The band gap and effective hole mass shown for these 6 crystals of four elements are calculated values, obtained with LDA in PySCF 2.15.1. All geometries had first been relaxed with r2SCAN, a different method from the one used here. Mean atomic masses are fixed by the formula alone and are not outputs of the calculations.

```
crystal      structure  band gap (eV)  hole mass (mₑ)  mean atomic mass (u)
Pb4TeSeS2         Fmm2           0.41             0.1                137.44
Ge4Sn3Te6Se         Cm           0.39             0.2                106.52
AlCdS2Cl          P2/m           1.04             0.9                 47.79
CsKSn2P2          P3m1           0.54             0.3                 78.56
Ag6AsPS6            R3           1.01             0.6                 67.53
Cs2AgBiBr6       Fm-3m           1.00             0.4                106.21
```

In most rows, mean atomic mass and effective hole mass pull in opposite directions: a higher mean atomic mass usually comes with a smaller effective hole mass. The rule does not hold for every pair. Cs2AgBiBr6 has a higher mean atomic mass than CsKSn2P2 (106.21 u against 78.56 u), yet a larger effective hole mass (0.4 mₑ against 0.3 mₑ).